**Crystals that contain silicon: estimated Vickers hardness, elastic constant C44, bulk modulus and volume per atom**

For 9 crystals that contain silicon, the table gives the estimated Vickers hardness, elastic constant C44, bulk modulus and volume per atom calculated with PET-OMAD-S in UPET 0.3.1.

```
crystal    structure  estimated Vickers hardness (GPa)  C44 (GPa)  bulk modulus (GPa)  volume per atom (Å³)
Si9Ge            R3m                                 7      44.31                85.6                  20.3
Si7Sn5          P3m1                                 4      18.58                59.8                  25.5
Si3Ge3N8          R3                                18     101.66               222.9                  10.4
Si5Ge4Sn         R3m                                 6      31.60                71.2                  22.3
SiGe3Sn2        P3m1                                 4      25.27                56.1                  26.0
Si3Ge5Sn2        R3m                                 5      26.73                62.0                  24.0
SiC7            P3m1                                49     293.07               330.8                   6.7
GeSiC2         P-4m2                                24     201.09               195.3                  11.1
Si7Sn            R3m                                 6      33.15                78.4                  21.6
```

Of all entries, SiC7 has the highest bulk modulus, at 330.8 GPa, and SiGe3Sn2 the lowest, at 56.1 GPa. Without exception, the ranking by volume per atom is the ranking by bulk modulus reversed. Averaged over the 5 crystals that contain tin, the bulk modulus is 65.5 GPa. For the rest it is 208.7 GPa.